Band gap, maximum zone-centre phonon frequency without LO shift and minimum optical phonon frequency of crystals that contain potassium

The following table gives band gap, maximum zone-centre phonon frequency without LO shift and minimum optical phonon frequency for 8 crystals that contain potassium, as calculated by CP2K at the PBE+D3(BJ) level.

\begin{tabular}{lrrrr}
\hline
crystal & structure & band gap (eV) & max. phonon at Γ, no LO shift (cm⁻¹) & min. optical phonon at Γ (cm⁻¹) \\
\hline
KBiO2 & R-3m & 0.852 & 395.01 & 60.88 \\
K2BaS2 & P-3m1 & 2.746 & 203.47 & 84.26 \\
K8SeS3 & Pm-3m & 2.362 & 182.45 & 74.49 \\
KInSn2O6 & P4/mmm & 0.000 & 779.12 & -170.41 \\
K3BrCl2 & I4/mmm & 4.736 & 149.73 & 39.63 \\
K8SeO3 & Pm-3m & 1.576 & 243.38 & -41.55 \\
K8Te3Se & Pm-3m & 2.143 & 149.10 & 57.18 \\
KBiO3 & R-3c & 0.194 & 587.33 & 76.12 \\
\hline
\end{tabular}

Among the crystals listed, band gap is largest for K3BrCl2 and smallest for KInSn2O6, with 4.736 eV and 0.000 eV respectively. Crystals with a larger band gap tend to have a lower maximum zone-centre phonon frequency without LO shift. K2BaS2 departs from the tendency relative to K8Te3Se: band gap 2.746 eV against 2.143 eV, maximum zone-centre phonon frequency without LO shift 203.47 cm⁻¹ against 149.10 cm⁻¹. Its maximum zone-centre phonon frequency without LO shift is thus higher although its band gap is larger. PBE+D3(BJ) band gaps are typically below measured values. In the phonon tables, imaginary frequencies are listed as negative numbers. Any such entry indicates that the structure is not stable in this form.